**Computed values of distance to the site's neighbours and change in volume per atom for point defects in crystals that contain gold**

Listed here are 12 point defects in crystals that contain gold together with their distance to the site's neighbours and change in volume per atom, each value having been calculated at the PET-MAD-S 1.6 level in UPET.

```
crystal,crystal structure,defect,mean distance to neighbours (Å),change in volume (%)
Au5Sb,R32,"As-doped, cell of 24 atoms",2.938,-1.39
Au2PTe3I2,Pm,"16.7% Se, −1% biaxial strain in the (001) plane",2.576,-1.31
Hf2Au,I4/mmm,"V-doped, −0.75% biaxial strain in the (001) plane, cell of 27 atoms",3.025,-0.88
AlGaAu,R-3m,"Pt-doped, cell of 24 atoms",2.560,-0.72
Li2CdAu,Heusler,"Ag-doped, cell of 32 atoms",2.675,-0.52
AgAuPd2Sn2,P-3m1,"Zn-doped, cell of 36 atoms",2.967,-0.31
YZn4Au,P6/mmm,25% Ag,2.899,0.20
AuPd,P4/nmm,"Cd-doped, cell of 32 atoms",2.841,0.63
Zr3Au,Pm-3n,"In-doped, cell of 32 atoms",3.121,0.86
Mg4Ag3Au,Im-3m,"Sn-doped, cell of 32 atoms",2.929,1.04
CuAu2Sn3,P6_3/mcm,25% Ag,2.813,1.82
ZnAu,CsCl type,25% In,2.814,6.41
```

Within this set, the change in volume per atom does not follow the distance to the site's neighbours in any recognizable way. Among the crystals in the table, In-doped Zr3Au has the largest distance to the site's neighbours, at 3.121 Å, while Pt-doped AlGaAu has the smallest, at 2.560 Å. With distances to the site's neighbours of 2.813 Å and 2.814 Å, CuAu2Sn3 with 25% Ag and ZnAu with 25% In are almost alike in this respect, whereas their changes in volume per atom, 1.82 % and 6.41 %, are clearly apart.